### Crystals that contain nickel and their c-axis Drude plasma energy and density

For 9 crystals that contain nickel we compute the c-axis Drude plasma energy and density with PBE, using VASP, and collect the results in the table below.

| crystal | structure | c-axis Drude plasma energy (eV) | density (g/cm³) |
|---|---|---|---|
| NiCuIr2 | I4/mmm | 4.6 | 16.1 |
| Ni2CuPt | P-6m2 | 4.6 | 12.3 |
| NiPtSi | P3m1 | 4.9 | 11.3 |
| NiPd | P4/nmm | 5.2 | 10.4 |
| CoNiRu | P3m1 | 4.6 | 10.0 |
| FeCoNi | I4mm | 5.8 | 8.6 |
| LuNi2Si2 | I4/mmm | 6.0 | 7.9 |
| Mn2CoNi | P4/mmm | 4.2 | 7.8 |
| Ni3Se2 | R32 | 3.1 | 7.2 |

Among these crystals, LuNi2Si2 has the highest c-axis Drude plasma energy, 6.0 eV, and Ni3Se2 the lowest, 3.1 eV. Knowing the c-axis Drude plasma energy of a crystal in this table tells little about its density.